Computed surface energy, work function and density of states near the Fermi level in films with (100) faces

The following 14 films with (100) faces are listed with their surface energy, work function and density of states near the Fermi level, as calculated with PBEsol in the program SIESTA 5.4.2.

\begin{tabular}{lrrrrr}
\hline
crystal & crystal structure & film & surface energy (J/m²) & work function (eV) & DOS within 0.2 eV of the Fermi level (states/eV per atom) \\
\hline
FeNi3(100) & Pmmn & 4.0 Å & 2.65 & 5.0 & 1.257 \\
CoNiSi(100) & Pnma & 9.8 Å & 2.79 & 4.3 & 0.942 \\
CoReB(100) & Pnma & 11.1 Å & 4.02 & 5.2 & 0.783 \\
YNi2Si2(100) & I4/mmm & 3.9 Å & 2.12 & 4.1 & 0.757 \\
Zr2InCo2(100) & P4/mbm & 7.1 Å & 2.13 & 3.1 & 0.754 \\
Nb2V2CN3(100) & Imm2 & 7.2 Å & 3.30 & 3.8 & 0.665 \\
TiNiGe2(100) & Pmn2\_1 & 3.9 Å & 1.33 & 4.4 & 0.615 \\
RbMnSb(100) & P4/nmm & 6.9 Å & 0.44 & 1.8 & 0.590 \\
YNi2B2C(100) & I4/mmm & 5.3 Å & 2.65 & 3.9 & 0.500 \\
Al2NiPt(100) & P2\_1 & 4.7 Å & 1.96 & 4.6 & 0.482 \\
NiRhAs(100) & P4/nmm & 12.4 Å & 1.90 & 4.7 & 0.455 \\
Pt2SiGe(100) & Pmn2\_1 & 5.4 Å & 1.68 & 4.7 & 0.440 \\
YCuAsP(100) & P4/nmm & 3.8 Å & 1.38 & 4.2 & 0.337 \\
Ge3C(100) & P-4m2 & 5.4 Å & 1.10 & 4.8 & 0.301 \\
\hline
\end{tabular}

Of the crystals in the table, CoReB(100) has the largest work function at 5.2 eV, and RbMnSb(100) has the smallest, at 1.8 eV. No consistent pattern links the work function to the surface energy in these data.